Results for crystals that contain iridium: volume per atom and density of states near the Fermi level

The volume per atom and density of states near the Fermi level of 7 crystals that contain iridium were obtained from LAK calculations performed with VASP and are collected in the table. The mean atomic mass was determined from the formula of each crystal, not from the calculations.

<table>
<tr><th>crystal</th><th>structure</th><th>volume per atom (Å³)</th><th>DOS within 0.2 eV of the Fermi level (states/eV per atom)</th><th>mean atomic mass (u)</th></tr>
<tr><td>AlPt2Ir2As</td><td>P4mm</td><td>16.22</td><td>0.596</td><td>146.1</td></tr>
<tr><td>Al2CuIr</td><td>P4/mmm</td><td>13.41</td><td>0.256</td><td>77.4</td></tr>
<tr><td>NbCoIrRu</td><td>Pmmm</td><td>14.40</td><td>0.803</td><td>111.3</td></tr>
<tr><td>PtIr</td><td>R-3m</td><td>15.28</td><td>1.292</td><td>193.7</td></tr>
<tr><td>TiNbIr6</td><td>P-6m2</td><td>15.03</td><td>0.485</td><td>161.8</td></tr>
<tr><td>NdAuIrSi3</td><td>P-6m2</td><td>17.73</td><td>0.880</td><td>102.9</td></tr>
<tr><td>SrIr2PbO6</td><td>P-6m2</td><td>14.01</td><td>0.462</td><td>77.5</td></tr>
</table>

A higher density of states near the Fermi level is, in most cases, accompanied by a larger volume per atom. A departure from this tendency is seen for NbCoIrRu and AlPt2Ir2As. Although the density of states near the Fermi level of NbCoIrRu (0.803 states/eV per atom) is higher than that of AlPt2Ir2As (0.596 states/eV per atom), its volume per atom is smaller, at 14.40 Å³ against 16.22 Å³. The highest density of states near the Fermi level in the table is found for PtIr (1.292 states/eV per atom), and the lowest for Al2CuIr (0.256 states/eV per atom).